Table of formation energy, band gap and density for crystals of space group C2 that contain nitrogen

Calculations with PBE in the unnamed plane-wave code supplied the formation energy, band gap and density of the 15 crystals of space group C2 that contain nitrogen shown in the table. Unlike the other columns, the mean atomic mass derives from the formula rather than from the calculations.

| crystal | mean atomic mass (u) | formation energy (eV/atom) | band gap (eV) | density (g/cm³) |
|---|---|---|---|---|
| YSc2Al2GaN6 | 32.2 | -1.1465 | 1.16 | 4.91 |
| ScGaN2 | 35.7 | -0.8857 | 1.51 | 5.54 |
| YAl4GaN6 | 29.2 | -0.9365 | 2.95 | 4.94 |
| Y3ScAl2N6 | 37.5 | -1.3261 | 0.69 | 5.04 |
| Ga3In2N5 | 50.9 | -0.1849 | 0.53 | 6.34 |
| Y2Sc3AlN6 | 35.3 | -1.5826 | 0.51 | 4.79 |
| Au4Br3N3 | 107.0 | 0.8650 | 0.00 | 8.28 |
| Fe3RuN | 56.5 | 0.2158 | 0.00 | 8.24 |
| Ta3NbN4 | 86.5 | -1.1026 | 0.49 | 13.13 |
| YSc4GaN6 | 35.2 | -1.4666 | 0.53 | 4.94 |
| Ti6WMoC2N2 | 51.6 | -0.8340 | 0.00 | 6.65 |
| ZrHf2CN2 | 81.4 | -1.5010 | 0.00 | 11.09 |
| TaNb3N4 | 64.5 | -1.1073 | 0.43 | 9.78 |
| Co3RuN | 58.4 | 0.3251 | 0.00 | 8.76 |
| Zr2Hf4C5N | 80.9 | -1.1239 | 0.00 | 10.66 |

Of the entries, 5 contain gallium. Their band gap averages 1.34 eV, against 0.21 eV for the others. In most pairs of crystals, the one whose mean atomic mass is higher has the smaller band gap. One departure from the trend concerns Ta3NbN4 and Fe3RuN. The mean atomic mass is 86.5 u for Ta3NbN4 and 56.5 u for Fe3RuN, while the band gap is 0.49 eV and 0.00 eV respectively, so the band gap of Ta3NbN4 is larger.

Measured band gaps are usually larger than those obtained with PBE. Whether all of these crystals can be prepared is not shown by such calculations, and several exist only in theory.